The maximum atomic spin moment and density of states near the Fermi level of 9 point defects in crystals that contain titanium were calculated with PBEsol in SIESTA and are tabulated below. Structures had previously been relaxed with PBE.

```
crystal	crystal structure	defect	max. spin moment of an atom (μB)	DOS within 0.4 eV of the Fermi level (states/eV per atom)
TiAu4	I4/m	Mn-doped, cell of 30 atoms	4.167	0.43
Ti3Al2W3C4	P-3m1	16.7% Fe	2.761	0.40
Hf2TiVN4	P2/m	Bi-doped, cell of 32 atoms	1.676	0.37
TiVSi4	P2_1/m	Cr-doped, cell of 24 atoms	1.509	0.48
Ti4VCN4	R3m	25% O	1.324	0.50
Cs2TiPS	Pmmm	Si-doped, cell of 25 atoms	1.298	0.66
TiNiSi2	P4/mmm	Fe-doped, cell of 32 atoms	1.004	0.55
TiAl5CoMo	P4/mmm	Sc-doped, cell of 32 atoms	0.922	0.66
Ti3NiCu2S8	R-3m	Pd-doped, cell of 28 atoms	0.630	0.45
```

A larger maximum atomic spin moment tends to go with a lower density of states near the Fermi level. Si-doped Cs2TiPS departs from this: its maximum atomic spin moment is larger than that of Pd-doped Ti3NiCu2S8 (1.298 μB against 0.630 μB), yet its density of states near the Fermi level is higher (0.66 states/eV per atom against 0.45 states/eV per atom).

Mn-doped TiAu4 and Bi-doped Hf2TiVN4 also depart from the tendency: Mn-doped TiAu4 has the larger maximum atomic spin moment (4.167 μB against 1.676 μB), yet its density of states near the Fermi level is higher (0.43 states/eV per atom against 0.37 states/eV per atom). Among these crystals the maximum atomic spin moment is largest for Mn-doped TiAu4 (4.167 μB) and smallest for Pd-doped Ti3NiCu2S8 (0.630 μB).